Calculations with HSE06@PBE in GPAW were carried out for 12 films that contain silicon, and the resulting band gap and ionisation energy are collected in the table. All structures were relaxed with r2SCAN before these calculations were carried out.

| crystal | crystal structure | film | band gap (eV) | ionisation energy (eV) |
|---|---|---|---|---|
| SiSn(10-10) | wurtzite | 11.0 Å, H-capped | 1.342 | 4.744 |
| Si3Sn(100) | C2/m | 9.9 Å, H-capped | 1.559 | 4.998 |
| Si2SnN4(010) | P2_1/m | 6.1 Å | 1.818 | 6.702 |
| ZnSiAsP(010) | Cc | 3.9 Å | 2.019 | 6.060 |
| ZnSiP2(110) | I-42d | 3.8 Å | 2.295 | 6.340 |
| Sr2HfSiO6(110) | Fm-3m | 8.2 Å | 2.772 | 6.350 |
| Si3Ge(11-20) | R3m | 3.9 Å, H-capped | 2.852 | 5.442 |
| SnSiO4(010) | Cmmm | 12.9 Å | 3.418 | 8.587 |
| LaTaSiGeO8(100) | I-4m2 | 3.5 Å | 3.930 | 7.883 |
| MgSiO3(11-20) | R3c | 9.7 Å | 5.472 | 7.759 |
| SiGeO4(100) | P2_1 | 4.3 Å | 6.329 | 9.663 |
| K2SiF6(110) | Fm-3m | 11.4 Å | 8.988 | 10.105 |

The highest ionisation energy in the table is found for K2SiF6(110) (10.105 eV), and the lowest ionisation energy for SiSn(10-10) (4.744 eV). Where a crystal has a larger band gap than another, its ionisation energy is in most cases higher as well.

A counterexample is given by Si3Ge(11-20) and Si2SnN4(010). Although Si3Ge(11-20) has the larger band gap (2.852 eV against 1.818 eV), a lower ionisation energy is obtained for it (5.442 eV against 6.702 eV). Likewise, for MgSiO3(11-20) and SnSiO4(010) the band gap is larger for MgSiO3(11-20) (5.472 eV against 3.418 eV), while the ionisation energy of MgSiO3(11-20) is lower (7.759 eV against 8.587 eV). A mean ionisation energy of 8.048 eV is obtained for the 5 crystals that contain oxygen, compared with 6.342 eV for the others.